# A comparison of elastic constant C12, density and elastic constant C44 among crystals of two elements

The entries of the following table give the elastic constant C12, density and elastic constant C44 of 12 crystals of two elements, as computed with PBE in the unnamed plane-wave code.

| crystal | C12 (GPa) | density (g/cm³) | C44 (GPa) |
|---|---|---|---|
| InP (rock salt) | 38.9 | 5.7 | 28 |
| WO2 (rutile) | 313.9 | 10.6 | 149 |
| ScS (rock salt) | 30.4 | 3.6 | 34 |
| SnC (R-3m) | 50.9 | 6.4 | 13 |
| AlW2 (P4_2/mnm) | 173.4 | 14.2 | 99 |
| TiCu (NiAs type) | 114.0 | 5.6 | 33 |
| ZrC (rock salt) | 105.5 | 6.6 | 153 |
| KF (rock salt) | 14.1 | 2.4 | 14 |
| LuS (rock salt) | 24.3 | 8.8 | 17 |
| MgB2 (P6/mmm) | 55.0 | 2.6 | 68 |
| TaV2 (cubic Laves) | 166.3 | 10.4 | 34 |
| InAs (zinc blende) | 37.6 | 5.3 | 33 |

Of the crystals listed, WO2 has the highest elastic constant C12 (313.9 GPa), while the lowest elastic constant C12 belongs to KF (14.1 GPa). On the whole, the elastic constant C44 follows the elastic constant C12, with crystals of higher elastic constant C12 mostly showing a higher elastic constant C44.

Comparing SnC with ScS shows a departure from the tendency: SnC has the higher elastic constant C12 (50.9 GPa versus 30.4 GPa) but the lower elastic constant C44 (13 GPa versus 34 GPa). Another such case concerns AlW2 and ZrC. Of the two, AlW2 has the higher elastic constant C12, 173.4 GPa as opposed to 105.5 GPa. Even so, its elastic constant C44 is lower, with 99 GPa for AlW2 and 153 GPa for ZrC. Compared with measurement, PBE generally overestimates volumes slightly, which leads to slightly low densities.